Computed with rigid-ion Morse (LAMMPS): mean nearest-neighbour distance and surface energy for 12 films that contain oxygen.

```
crystal        crystal structure    film  mean nearest-neighbour distance (Å)  surface energy (J/m²)
ZrTiO4(001)             P2_12_12  11.4 Å                                 1.96                  3.843
SiO2(0001)                P3_121   9.2 Å                                 1.55                  2.585
NiO(110)               rock salt   7.3 Å                                 2.04                  2.071
Mg4ZnO5(001)                Immm  22.6 Å                                 2.09                  2.036
SnO2(010)                   Pbcn   5.8 Å                                 1.96                  1.914
Al2O3(001)                  C2/m   5.5 Å                                 1.70                  1.908
ZnGeO3(10-11)                R-3  12.4 Å                                 1.83                  1.863
TiSnO4(010)                 Cmmm   6.7 Å                                 1.93                  1.701
AlCuO2(10-10)           P6_3/mmc   9.9 Å                                 1.86                  1.163
GeSnO4(001)               I4_1/a  10.7 Å                                 1.82                  0.816
Li2SnO3(100)              Cmc2_1   5.0 Å                                 1.90                  0.699
Li2O(111)           antifluorite  15.9 Å                                 2.00                  0.650
```

ZrTiO4(001) has the highest surface energy (3.843 J/m²), Li2O(111) the lowest (0.650 J/m²). Here the surface energy and the mean nearest-neighbour distance look unrelated.